**Point defects in crystals that contain zinc: calculated distance to the site's neighbours, maximum gap near the Fermi level and change in volume per atom**

We calculated the distance to the site's neighbours, maximum gap near the Fermi level and change in volume per atom of 11 point defects in crystals that contain zinc with PBE, using CP2K, and the results are collected in the table.

| crystal | crystal structure | defect | mean distance to neighbours (Å) | max. gap near the Fermi level (eV) | change in volume (%) |
|---|---|---|---|---|---|
| ZnHg2Te3 | C2 | Au-doped, cell of 24 atoms | 2.6840 | 0.283 | -2.5 |
| HgZnTe2 | R3m | Sb-doped, cell of 28 atoms | 3.0421 | 0.309 | 3.5 |
| Mg2Zn3O5 | I-4m2 | 20% F | 2.1999 | 0.452 | 6.5 |
| Zn4Te2SeS | Amm2 | 6.25% Cu | 2.5142 | 0.521 | -0.8 |
| Zn2CdSeS2 | Cm | 25% P | 2.4506 | 0.544 | 0.1 |
| NbZn2BiN4 | Pm | Pb-doped, −0.75% biaxial strain in the (010) plane, cell of 32 atoms | 2.4457 | 0.664 | -0.3 |
| ZnCdSeS | Pmm2 | P-doped, cell of 32 atoms | 2.4335 | 0.841 | 0.1 |
| CdZnS2 | P-4m2 | 25% In | 2.6235 | 0.899 | 2.4 |
| InGaZnO4 | R3m | 14.3% Si | 1.7789 | 1.033 | -0.3 |
| ZnAl4SnO8 | C2/m | 6.25% N | 1.9382 | 1.136 | -1.2 |
| ScZnInO4 | R3m | Ge-doped, cell of 28 atoms | 2.0663 | 1.323 | -1.1 |

- Of all the crystals listed, Ge-doped ScZnInO4 has the largest maximum gap near the Fermi level (1.323 eV) and Au-doped ZnHg2Te3 the smallest (0.283 eV).
- As a rule, though not a strict one, the crystals with a larger maximum gap near the Fermi level are those with a smaller distance to the site's neighbours.
- CdZnS2 with 25% In does not fit this tendency: its maximum gap near the Fermi level is larger than that of Mg2Zn3O5 with 20% F (0.899 eV against 0.452 eV), yet its distance to the site's neighbours is larger (2.6235 Å against 2.1999 Å).
- If we separate out the 3 crystals that contain tellurium, their mean maximum gap near the Fermi level is 0.371 eV, against 0.861 eV for the rest.